I calculated the band gaps of 8 crystals with the spinel structure that contain selenium with PBE, using SIESTA, and put the results in the table below. The mean atomic mass in the table is taken from the formula and is not a calculation result.

\begin{tabular}{lrr}
\hline
crystal & band gap (eV) & mean atomic mass (u) \\
\hline
HgAl2Se4 & 0.639 & 81.49 \\
Na2WSe4 & 1.250 & 77.96 \\
Cr2CuSe4 & 0.000 & 69.06 \\
Al2CdSe4 & 1.355 & 68.89 \\
CaNi2Se4 & 0.000 & 67.62 \\
CaMn2Se4 & 0.000 & 66.55 \\
MgCr2Se4 & 0.796 & 63.45 \\
MgAl2Se4 & 1.972 & 56.31 \\
\hline
\end{tabular}

Taking only the 3 crystals that contain aluminium, the average band gap is 1.322 eV. The remaining crystals average 0.409 eV. For these entries the band gap and the mean atomic mass look unrelated, at least without a clear trend one way or the other.